**Table of crystals that contain strontium with density, band gap and volume per atom**

I computed density, band gap and volume per atom for 7 crystals that contain strontium with r2SCAN+D4, using VASP 6.6.1. The results are in the table.

| crystal | density (g/cm³) | band gap (eV) | volume per atom (Å³) |
|---|---|---|---|
| Sr2MgTeO6 (P4/mmm) | 5.5 | 0.00 | 12.81 |
| SrHF (half-Heusler) | 3.7 | 4.91 | 16.27 |
| SrZnSi (P6_3/mmc) | 4.2 | 0.00 | 23.63 |
| SrMg2As2 (P-3m1) | 3.8 | 1.71 | 24.77 |
| SrF2 (fluorite) | 4.3 | 7.60 | 16.14 |
| SrMg (CsCl type) | 2.5 | 0.00 | 36.63 |
| SrH2 (fluorite) | 3.0 | 1.18 | 16.54 |

SrMg has the largest volume per atom in the table, 36.63 Å³. Sr2MgTeO6 has the smallest, 12.81 Å³. A higher density tends to go with a smaller volume per atom, though not in every case. One exception: SrZnSi has a higher density than SrHF, 4.2 g/cm³ against 3.7 g/cm³, but its volume per atom is larger, 23.63 Å³ against 16.27 Å³. Why is SrZnSi denser than SrHF despite more room per atom? Density is mean atomic mass divided by volume per atom, and the mean atomic mass of SrZnSi is higher: 60.36 u against 35.88 u. I see one more departure in SrMg2As2 and SrH2. Although SrMg2As2 has the higher density at 3.8 g/cm³ (SrH2: 3.0 g/cm³), the volume per atom of SrMg2As2 is larger, at 24.77 Å³ compared with 16.54 Å³ for SrH2. SrMg2As2 is denser than SrH2 even though its volume per atom is larger. Its atoms are heavier on average (57.21 u against 29.88 u). Since density is mean atomic mass over volume per atom, that accounts for the difference.